## Screening of point defects in crystals that contain aluminium: maximum gap near the Fermi level and maximum atomic spin moment

For each of 10 point defects in crystals that contain aluminium, the maximum gap near the Fermi level and maximum atomic spin moment given in the table were obtained from LDA calculations carried out with VASP. The geometries were taken from an earlier relaxation with PBEsol.

```
crystal    crystal structure                                                             defect  max. gap near the Fermi level (eV)  max. spin moment of an atom (μB)
AlF3                    R-3c                                       Al vacancy, cell of 31 atoms                               7.099                               0.4
LaYAl2O6                 R32                                       Al vacancy, cell of 39 atoms                               4.446                               0.3
ScAl3O6                   R3                         Al vacancy (site 3 of 3), cell of 39 atoms                               4.914                               0.3
AlBN2                   P3m1                          N vacancy (next to 1 B), cell of 35 atoms                               2.764                               0.2
ScAl2N3               P6_3mc                                         Hg-doped, cell of 36 atoms                               2.579                               0.2
AlGaInP3                  C2                         In vacancy (site 2 of 2), cell of 35 atoms                               1.316                               0.1
CsAlO2              I4_1/amd  Hg-doped, −1% biaxial strain in the (001) plane, cell of 32 atoms                               2.906                               0.1
ScAlCdO4                 R3m                                Cd-on-Sc antisite, cell of 28 atoms                               1.855                               0.1
Al8SbAs7                  C2                  Al-on-As antisite (site 1 of 4), cell of 32 atoms                               0.433                               0.0
TaAlPb2O6               Pmm2                          O vacancy (site 2 of 5), cell of 39 atoms                               1.224                               0.0
```

The maximum gap near the Fermi level ranges from 0.433 eV for the Al-on-As antisite in Al8SbAs7 to 7.099 eV for the Al vacancy in AlF3. A positive relation between maximum atomic spin moment and maximum gap near the Fermi level is apparent. Crystals whose maximum atomic spin moment is larger generally have a larger maximum gap near the Fermi level, though not in every case. Hg-doped ScAl2N3 and Hg-doped CsAlO2 go against this tendency. Hg-doped ScAl2N3 has the larger maximum atomic spin moment of the two (0.2 μB against 0.1 μB). Yet its maximum gap near the Fermi level is smaller: 2.579 eV against 2.906 eV.